Crystals that contain selenium: volume per atom and density

Calculated values of volume per atom and density are given for 9 crystals that contain selenium. The calculations used PBE in VASP 6.6.1. The mean atomic mass is not a calculated result but follows from the formula.

```
crystal       structure  mean atomic mass (u)  volume per atom (Å³)  density (g/cm³)
ScGeSbTe2Se2      I-4m2                  93.2                28.538             5.42
Sn2SeS             Pmmn                  87.1                26.293             5.50
Cu3SbSe4            R3m                  78.5                23.462             5.56
Cu2HgSnSe4          I-4                  95.3                25.630             6.17
Tl3AsSe4          I-43m                 125.5                32.221             6.47
HgPbSe2           P-4m2                 141.4                35.748             6.57
Zr3Hf2Se10       I4/mmm                  94.7                23.764             6.62
Cd2TeSe           P-6m2                 107.8                26.560             6.74
HfVSe4           P4/mmm                  90.9                21.916             6.89
```

The largest volume per atom belongs to HgPbSe2 and the smallest volume per atom to HfVSe4. On the whole, the volume per atom rises with the mean atomic mass. For Cu2HgSnSe4 and ScGeSbTe2Se2 the order is different: Cu2HgSnSe4 has the higher mean atomic mass (95.3 u versus 93.2 u), while its volume per atom (25.630 Å³) is smaller than that of ScGeSbTe2Se2 (28.538 Å³). A further exception is Zr3Hf2Se10 against Sn2SeS. Zr3Hf2Se10 has the higher mean atomic mass (94.7 u against 87.1 u), yet its volume per atom, at 23.764 Å³, is smaller than the 26.293 Å³ of Sn2SeS.